# Summary of defect formation energy, maximum shift of a host atom and outward shift of the neighbours for point defects in crystals that contain selenium

The following table gives the defect formation energy, maximum shift of a host atom and outward shift of the neighbours of 13 point defects in crystals that contain selenium, as calculated in UPET with PET-OMat-S.

```
crystal      crystal structure                                                             defect  defect formation energy (eV)  max. shift of a host atom (Å)  mean outward shift of neighbours (Å)
ZrHf2Se3S3                   –  Zr-on-Hf antisite (next to 5 S and 1 Se), sheet, cell of 27 atoms                          0.06                           0.02                                 0.019
NiTeSe                    P3m1                                Se-on-Te antisite, cell of 27 atoms                         -0.06                           0.05                                -0.039
Zn2SeS                    P3m1                   S-on-Se antisite (site 1 of 2), cell of 32 atoms                         -0.23                           0.09                                -0.079
Zn4SeS3                   P3m1                                 S-on-Se antisite, cell of 32 atoms                         -0.27                           0.09                                -0.079
In4SeS5                     C2                                 S-on-Se antisite, cell of 40 atoms                         -0.13                           0.11                                -0.073
Sn3TeSe2                 P-3m1                                Sn-on-Te antisite, cell of 24 atoms                          1.51                           0.12                                -0.119
Ba2CuSeO2               P4/mmm                                       Cu vacancy, cell of 23 atoms                          0.61                           0.19                                 0.193
Ga2SeS                       –                                 S vacancy, sheet, cell of 35 atoms                          2.82                           0.21                                -0.184
Cd6Te2SeS3                P3m1                         Cd vacancy (site 5 of 6), cell of 35 atoms                          2.77                           0.28                                -0.027
Zn2InAgSe4                  Cm                                       In vacancy, cell of 31 atoms                          2.82                           0.70                                -0.297
Cd3Se2S                     Cm                          S vacancy (site 2 of 2), cell of 23 atoms                          2.63                           0.80                                -0.184
Cd4Se3S                   P3m1                                        S vacancy, cell of 31 atoms                          2.62                           0.81                                -0.177
BiSb3Te3Se3                  –          Se-on-Sb antisite (next to 3 Se), sheet, cell of 20 atoms                          1.06                           0.94                                 0.322
```

The maximum shift of a host atom ranges from 0.02 Å for the Zr-on-Hf antisite in ZrHf2Se3S3 to 0.94 Å for the Se-on-Sb antisite in BiSb3Te3Se3. The defect formation energy and the maximum shift of a host atom mostly move in the same direction. A crystal with a higher defect formation energy usually also has a larger maximum shift of a host atom. One exception: the S vacancy in Ga2SeS has a higher defect formation energy than the Se-on-Sb antisite in BiSb3Te3Se3 (2.82 eV against 1.06 eV), while the maximum shift of a host atom of the S vacancy in Ga2SeS is smaller (0.21 Å against 0.94 Å). Of the crystals in the table, 3 contain cadmium. Their mean maximum shift of a host atom is 0.63 Å, while the remaining crystals average 0.25 Å. Although the Cd vacancy in Cd6Te2SeS3 and the In vacancy in Zn2InAgSe4 share almost the same defect formation energy (2.77 eV against 2.82 eV), the maximum shift of a host atom of the Cd vacancy in Cd6Te2SeS3 is 0.28 Å and that of the In vacancy in Zn2InAgSe4 is 0.70 Å.

Each defect is neutral, and the pure elements serve as the source and sink for the atoms exchanged.